Computed values of density and volume per atom for crystals of three elements

For this report I calculated the density and volume per atom of 13 crystals of three elements with PET-OMAD-S, using UPET, and the results are collected in the table. The column with the mean atomic mass only depends on the formula, so it is not a calculated result.

```
crystal            mean atomic mass (u)  density (g/cm³)  volume per atom (Å³)
Ag2AuPd2 (Aea2)                   125.1             11.8                 17.57
Li2TaO2 (P-3m1)                    45.4              8.5                  8.87
Pb8Te7Se (Fmm2)                   164.4              8.2                 33.28
Ag3SBr (R32)                       87.1              6.6                 21.82
CsLuS2 (P6_3/mmc)                  93.0              5.8                 26.79
Ga3BiP2 (P3m1)                     80.0              5.7                 23.43
NaAgBr2 (P4/mmm)                   72.7              5.0                 24.03
CoNiSi4 (R-3m)                     38.3              5.0                 12.70
NaSnSb (P6_3mc)                    87.8              4.7                 31.04
Ga3InP4 (P3m1)                     56.0              4.3                 21.42
Al6As5N (P31m)                     45.9              3.8                 20.13
Ca2VN3 (C2/c)                      28.9              3.5                 13.68
Ti3SiO8 (Pm)                       25.0              2.7                 15.36
```

When I compared the density with the mean atomic mass, a higher density was most of the time linked to a higher mean atomic mass. For Li2TaO2 and NaSnSb, the relation is reversed. The density of Li2TaO2 is higher (8.5 g/cm³ against 4.7 g/cm³), but its mean atomic mass is lower (45.4 u against 87.8 u). At first it seemed odd to me that NaSnSb is less dense than Li2TaO2 while having heavier atoms. The explanation is that the volume per atom is 31.04 Å³ in NaSnSb against 8.87 Å³ in Li2TaO2, and density is mean atomic mass divided by volume per atom. Of all the crystals in the table, Ag2AuPd2 has the highest density (11.8 g/cm³) and Ti3SiO8 the lowest (2.7 g/cm³).